## Minimum direct gap, electron affinity and ionisation energy computed for films that contain oxygen

For 8 films that contain oxygen I have put together the minimum direct gap, electron affinity and ionisation energy below. None of these numbers are measured. They come from PBE0 calculations run in the unnamed plane-wave code. The structures were not relaxed with the same method. That step had been done with r2SCAN beforehand.

| crystal | crystal structure | film | minimum direct gap (eV) | electron affinity (eV) | ionisation energy (eV) |
|---|---|---|---|---|---|
| YPO4(110) | I4_1/amd | 9.7 Å | 7.2 | 1.7 | 8.9 |
| KSbO3(10-11) | R-3 | 18.2 Å | 5.0 | 1.3 | 6.3 |
| NbAlO4(010) | Pbcn | 5.6 Å | 6.4 | 2.7 | 8.9 |
| SrBiClO2(100) | Cmcm | 11.4 Å | 3.6 | 3.6 | 7.2 |
| Zn2SiO4(010) | Pbam | 9.4 Å | 4.6 | 2.4 | 7.0 |
| Sr2GaSbO6(100) | I4/m | 11.0 Å | 3.3 | 4.1 | 7.4 |
| CdSnO3(11-20) | R-3 | 8.2 Å | 3.4 | 4.8 | 8.2 |
| ZrSO(100) | P4/nmm | 10.7 Å | 3.1 | 3.8 | 6.9 |

There is a tendency for a larger minimum direct gap to go with a smaller electron affinity. It is a tendency, not a strict rule. The tendency does not hold for CdSnO3(11-20) and ZrSO(100). Although CdSnO3(11-20) has a larger minimum direct gap (3.4 eV against 3.1 eV), its electron affinity (4.8 eV) is larger than that of ZrSO(100) (3.8 eV). The minimum direct gap is largest for YPO4(110) (7.2 eV) and smallest for ZrSO(100) (3.1 eV).